Crystals that contain magnesium: band gaps

Calculations with PBEsol+D3 in GPAW 26.7.0 gave band gaps for 10 crystals that contain magnesium, as tabulated below. Structural relaxation was done separately, with r2SCAN, before these runs. The mean atomic mass is not a calculated result. It follows from the formula.

```
crystal,structure,band gap (eV),mean atomic mass (u)
MgZnCu6,P4/mmm,0.0,59
Mg2GaTl,F-43m,0.0,81
Mg3CuO4,Pm-3m,0.0,25
LuMgCuAs2,P3m1,0.2,83
MgZn5Se6,Pmm2,1.3,69
MgZn2O3,I-4m2,1.4,34
MgZnTe2,P-4m2,1.5,86
MgZnSe2,R3m,1.6,62
MgInSiN3,Cc,2.0,35
MgSiO3,R-3,6.0,20
```

In this table, band gap and mean atomic mass show no clear relation. Of the crystals, 3 contain copper. Their band gap averages 0.1 eV, against 2.0 eV for the remainder.